Below are 6 single layers that contain tellurium with their effective hole mass, band gap and effective electron mass. All values were calculated with WC using GPAW. All calculations use structures relaxed earlier with r2SCAN.

| crystal | hole mass (mₑ) | band gap (eV) | electron mass (mₑ) |
|---|---|---|---|
| Al4TeSe2S | 0.2 | 1.578 | 0.4 |
| Ga4TeSe2S | 0.2 | 1.442 | 0.2 |
| In4TeSe2S | 0.3 | 1.267 | 0.2 |
| W2MoTe3Se2S | 0.5 | 1.236 | 0.4 |
| W2MoTe4Se2 | 0.5 | 1.126 | 0.4 |
| Bi2Te3 | 1.1 | 0.977 | 0.1 |

On the whole, as band gap rises, effective hole mass falls, with some departures.